## Films with (001) faces: calculated ionisation energy and minimum direct gap

We calculated the ionisation energy and minimum direct gap of 7 films with (001) faces with PBEsol, using VASP, and the results are collected in the following table. These calculations were performed on structures relaxed earlier with r2SCAN.

| crystal | crystal structure | film | ionisation energy (eV) | minimum direct gap (eV) |
|---|---|---|---|---|
| HfSe2(001) | P2_1/c | 6.6 Å | 6.16 | 1.4 |
| Ag4WO4(001) | I4/mmm | 9.7 Å | 5.32 | 1.4 |
| RbF(001) | rock salt | 8.6 Å | 5.77 | 5.0 |
| InAs(001) | Pa-3 | 11.3 Å | 4.79 | 0.3 |
| NaBF4(001) | Cmcm | 3.5 Å | 9.08 | 7.8 |
| BiS2(001) | C2/m | 22.0 Å | 5.02 | 1.4 |
| SiGeO4(001) | P2/c | 9.3 Å | 7.38 | 3.4 |

The minimum direct gap is largest for NaBF4(001) (7.8 eV) and smallest for InAs(001) (0.3 eV). In general, a higher ionisation energy is accompanied by a larger minimum direct gap. One departure from the trend involves HfSe2(001) and RbF(001): HfSe2(001) has the higher ionisation energy of the two (6.16 eV versus 5.77 eV) but the smaller minimum direct gap (1.4 eV versus 5.0 eV).